The table lists elastic constant C12, minimum optical phonon frequency and elastic constant C44 for 14 crystals of three elements. All values were calculated with PET-OMat-S in UPET.

| crystal | C12 (GPa) | min. optical phonon at Γ (cm⁻¹) | C44 (GPa) |
|---|---|---|---|
| K6MnCl8 (Fm-3m) | 7.77 | 55.76 | 7 |
| TaNbS8 (P422) | 25.66 | 117.55 | 42 |
| InAlN2 (P4/mmm) | 45.16 | −177.46 | 165 |
| TbYZn4 (P6/mmm) | 49.98 | 52.49 | 26 |
| Bi2TeSe (R-3m) | 53.27 | 57.85 | 35 |
| Ga8P3N5 (P3m1) | 59.83 | 43.60 | 58 |
| MgCd2Ag (Heusler) | 61.72 | 91.93 | 36 |
| SnC5N8 (I-4) | 120.14 | 143.82 | 66 |
| Al2CuRh (Heusler) | 137.98 | 129.24 | 93 |
| TaAlRu2 (P4/mmm) | 165.21 | 126.70 | 103 |
| Rh6SiGe (P4/mmm) | 178.06 | 82.83 | 113 |
| TaAlN2 (P-6) | 205.39 | 128.02 | 1 |
| Ta2NbC3 (I4/mmm) | 246.05 | 127.36 | 138 |
| AlOs2W (Heusler) | 259.27 | 140.21 | 114 |

Crystals with a higher elastic constant C12 mostly have a higher minimum optical phonon frequency as well. Ga8P3N5 and TaNbS8 are one exception. The elastic constant C12 of Ga8P3N5 is higher (59.83 GPa against 25.66 GPa). But its minimum optical phonon frequency is lower (43.60 cm⁻¹ against 117.55 cm⁻¹). Read the negative entries in this table as imaginary frequencies. An imaginary frequency means that the structure is not stable in this form.